## Calculated mean nearest-neighbour distance and work function of films that contain tungsten

The table below holds the mean nearest-neighbour distance and work function of 15 films that contain tungsten. All values were calculated with PBEsol in VASP.

```
crystal          crystal structure                     film  mean nearest-neighbour distance (Å)  work function (eV)
NbWMo(010)                    Fmm2                    9.0 Å                                 2.70                4.65
WMo3(010)                     Cmmm                   11.1 Å                                 2.65                4.62
NbW4(110)                   I4/mmm                    6.7 Å                                 2.68                4.81
W4Mo(100)                     C2/m                   19.3 Å                                 2.65                4.40
WMo2(100)                     Fmmm                    4.7 Å                                 2.57                4.15
ReW2(001)                        –   13 Å, W at the surface                                 2.65                5.07
ReWMo(001)                       –  13 Å, Mo at the surface                                 2.65                4.84
NbW(010)                      Cmmm                    6.8 Å                                 2.73                4.76
Co2W2BAs(100)               Pmn2_1                    5.1 Å                                 2.16                4.76
WSiGe(110)                  P4/mmm                    6.9 Å                                 2.54                4.42
WP(10-10)                 wurtzite                   10.4 Å                                 2.38                4.82
WO3(101)                    P4/ncc                   11.0 Å                                 1.79                5.84
Nb3W2Mo4(10-10)                  –   12 Å, W at the surface                                 2.62                4.24
CoW(11-20)                 WC type                    5.4 Å                                 2.45                4.32
W2MoSi6(110)                I4/mmm                    6.8 Å                                 2.54                4.36
```

No evident pattern links the work function to the mean nearest-neighbour distance among these crystals. The work function of WO3(101), 5.84 eV, is the largest in the table, and that of WMo2(100), 4.15 eV, is the smallest.